Table of minimum direct gaps for crystals that contain titanium

This table reports the minimum direct gaps of 11 crystals that contain titanium, calculated with WC using PySCF. Prior to computing the properties, each structure was relaxed with PBE. The column of mean atomic masses is derived from the formulas rather than computed.

| crystal | minimum direct gap (eV) | mean atomic mass (u) |
|---|---|---|
| BaTiO3 (R3m) | 3.01 | 47 |
| BaTiO3 (Amm2) | 2.86 | 47 |
| PbTiO3 (P4mm) | 2.68 | 61 |
| TiO2 (P4_2/nmc) | 2.45 | 27 |
| TiSnPb2O6 (Fm-3m) | 2.40 | 68 |
| BaTiO3 (P4mm) | 2.30 | 47 |
| TiGeO3 (Amm2) | 2.29 | 34 |
| SrTiO3 (cubic perovskite) | 2.13 | 37 |
| BaTiO3 (cubic perovskite) | 1.81 | 47 |
| TiSnPb2O6 (Pmm2) | 1.81 | 68 |
| TiO2 (P4_2/mnm) | 1.73 | 27 |

Within this set, the mean atomic mass does not follow the minimum direct gap in any obvious way. Of all entries, TiO2 (P4_2/mnm) has the smallest minimum direct gap at 1.73 eV, whereas BaTiO3 (R3m) reaches 3.01 eV, the largest minimum direct gap listed.